Computed c-axis lattice thermal conductivity at 300 K and minimum optical phonon frequency for crystals that contain zinc

Below are 10 crystals that contain zinc. The c-axis lattice thermal conductivity at 300 K and minimum optical phonon frequency shown for them are PET-OMat-S+D3(BJ) results from UPET 0.3.1.

```
crystal     structure  c-axis lattice thermal conductivity at 300 K (W/(m K))  min. optical phonon at Γ (cm⁻¹)
ZnS            P6_3mc                                                      32                            56.41
Zn2BeS3          P3m1                                                      20                            62.19
Zn3BeSeS3         R3m                                                      19                            82.04
ZnSnAs2         I-42d                                                      14                            52.31
Zn3CdSeS3         R3m                                                      11                            59.88
Zn2TeSe         I-42d                                                      10                            54.53
Zn3CdO4         P-4m2                                                       8                            61.93
MgZn2Te2Se      I-4m2                                                       5                            44.11
Zn3HgSeS3         R3m                                                       4                            42.26
Zn2HgS3           R3m                                                       1                            35.03
```

Put the minimum optical phonon frequency next to the c-axis lattice thermal conductivity at 300 K. Where the minimum optical phonon frequency is higher, the c-axis lattice thermal conductivity at 300 K is mostly higher as well. Compare Zn3CdO4 with ZnSnAs2. The minimum optical phonon frequency is 61.93 cm⁻¹ for Zn3CdO4 and 52.31 cm⁻¹ for ZnSnAs2. The c-axis lattice thermal conductivity at 300 K is 8 W/(m K) for Zn3CdO4 and 14 W/(m K) for ZnSnAs2. So here the trend breaks, since the c-axis lattice thermal conductivity at 300 K of Zn3CdO4 is lower. Likewise for Zn3BeSeS3 compared with ZnS. The higher minimum optical phonon frequency belongs to Zn3BeSeS3, with 82.04 cm⁻¹ against 56.41 cm⁻¹. Its c-axis lattice thermal conductivity at 300 K should then follow the tendency. Instead it is lower, with 19 W/(m K) against 32 W/(m K) for ZnS. In the table, Zn3BeSeS3 has the highest minimum optical phonon frequency. That value is 82.04 cm⁻¹. At the other end sits Zn2HgS3, with 35.03 cm⁻¹.